Calculated maximum zone-centre phonon frequency without LO shift, formation energy and Young's modulus of crystals that contain tantalum

Using SevenNet 0.13.0, the maximum zone-centre phonon frequency without LO shift, formation energy and Young's modulus of 11 crystals that contain tantalum were calculated with SevenNet-0. The results are tabulated below.

| crystal | max. phonon at Γ, no LO shift (cm⁻¹) | formation energy (eV/atom) | Young's modulus (GPa) |
|---|---|---|---|
| TaNb2C3 (P-3m1) | 592.54 | −0.5694 | 346 |
| Ta5C6 (P6_3/mcm) | 647.22 | −0.2833 | 284 |
| LuTaSiGeO8 (I-4m2) | 884.84 | −2.6957 | 207 |
| TaNbC (R3m) | 563.98 | −0.5732 | 182 |
| LuScTa2O8 (P2) | 784.56 | −3.2876 | 161 |
| SrCaTa2O6 (P4/mmm) | 657.37 | −2.8364 | 160 |
| TaCo2Rh (P4/mmm) | 223.78 | −0.3165 | 150 |
| TaCdO3 (cubic perovskite) | 491.42 | −2.0212 | 129 |
| TaW2Mo (Heusler) | 130.32 | −0.1694 | 94 |
| TaNbAl6 (C2/m) | 327.96 | −0.3695 | 76 |
| TiTaNbAl9 (Fmm2) | 329.84 | −0.3799 | 73 |

In general, the Young's modulus is higher where the maximum zone-centre phonon frequency without LO shift is higher. One exception is given by LuScTa2O8 and TaNb2C3, with values of maximum zone-centre phonon frequency without LO shift of 784.56 cm⁻¹ and 592.54 cm⁻¹ and values of Young's modulus of 161 GPa and 346 GPa. Here the crystal with the higher maximum zone-centre phonon frequency without LO shift, LuScTa2O8, has the lower Young's modulus.

Another exception is found for SrCaTa2O6 and TaNbC. Although SrCaTa2O6 has the higher maximum zone-centre phonon frequency without LO shift (657.37 cm⁻¹ against 563.98 cm⁻¹), its Young's modulus of 160 GPa is lower than that of TaNbC (182 GPa). Although the maximum zone-centre phonon frequency without LO shift is almost equal for Ta5C6 (647.22 cm⁻¹) and SrCaTa2O6 (657.37 cm⁻¹), the Young's modulus differs clearly, at 284 GPa against 160 GPa. Among the listed crystals, 3 contain carbon. Their mean Young's modulus is 271 GPa, compared with 131 GPa for the rest.